Table of band gaps for crystals of space group P1 that contain tin

Calculated values of the band gaps follow for 8 crystals of space group P1 that contain tin. The method is PBE, and the program is VASP. The mean atomic mass comes from the formula alone, not from the calculations.

```json
[
  {"crystal": "HfSn3S8", "band gap (eV)": 0.92, "mean atomic mass (u)": 66},
  {"crystal": "Ga2SnSe3", "band gap (eV)": 0.54, "mean atomic mass (u)": 83},
  {"crystal": "SnPb2O3", "band gap (eV)": 1.26, "mean atomic mass (u)": 97},
  {"crystal": "Zn13Au4Sn3", "band gap (eV)": 0.44, "mean atomic mass (u)": 100},
  {"crystal": "Ga3CuAg5AuSn2", "band gap (eV)": 0.00, "mean atomic mass (u)": 104},
  {"crystal": "SnPb2S3", "band gap (eV)": 0.59, "mean atomic mass (u)": 105},
  {"crystal": "BaCd3Sn2", "band gap (eV)": 0.00, "mean atomic mass (u)": 119},
  {"crystal": "Sn", "band gap (eV)": 0.00, "mean atomic mass (u)": 119}
]
```

Ga3CuAg5AuSn2 and SnPb2S3 have nearly the same mean atomic mass (104 u and 105 u) but clearly different values of band gap (0.00 eV and 0.59 eV). A higher mean atomic mass generally goes with a smaller band gap. SnPb2S3 and Zn13Au4Sn3 run against this tendency. SnPb2S3 has the higher mean atomic mass, 105 u against 100 u, but its band gap, 0.59 eV, is larger than the 0.44 eV of Zn13Au4Sn3.